The values in this table come from revPBE calculations in SIESTA 5.4.2 and cover the density of states near the Fermi level and lattice parameter a of 7 crystals of space group R3m that contain carbon. We take the mean atomic mass from the formula, not from the calculations.

| crystal | DOS within 0.2 eV of the Fermi level (states/eV per atom) | mean atomic mass (u) | a (Å) |
|---|---|---|---|
| TiWCN | 0.3 | 64 | 3.07 |
| TiTaCN | 0.3 | 64 | 3.11 |
| TiNbCN | 0.4 | 42 | 3.10 |
| TiVCN | 0.4 | 31 | 2.99 |
| Ta3Nb2C5 | 0.5 | 79 | 3.65 |
| HfTi3P3C | 0.5 | 53 | 3.44 |
| TiCrCN | 0.5 | 31 | 3.03 |

Of all entries, Ta3Nb2C5 reaches the largest lattice parameter a (3.65 Å), while TiVCN shows the smallest (2.99 Å). A higher mean atomic mass tends to go with a larger lattice parameter a in this table. Counter to this tendency, the lattice parameter a of TiWCN (3.07 Å) is smaller than that of HfTi3P3C (3.44 Å), even though the mean atomic mass of TiWCN is higher (64 u vs 53 u). With only one element exchanged down its group, the lattice parameter a grows step by step: TiVCN 2.99 Å, TiNbCN 3.10 Å, TiTaCN 3.11 Å.

Whether each of these crystals can actually be made lies outside what such calculations show, and some exist only on paper.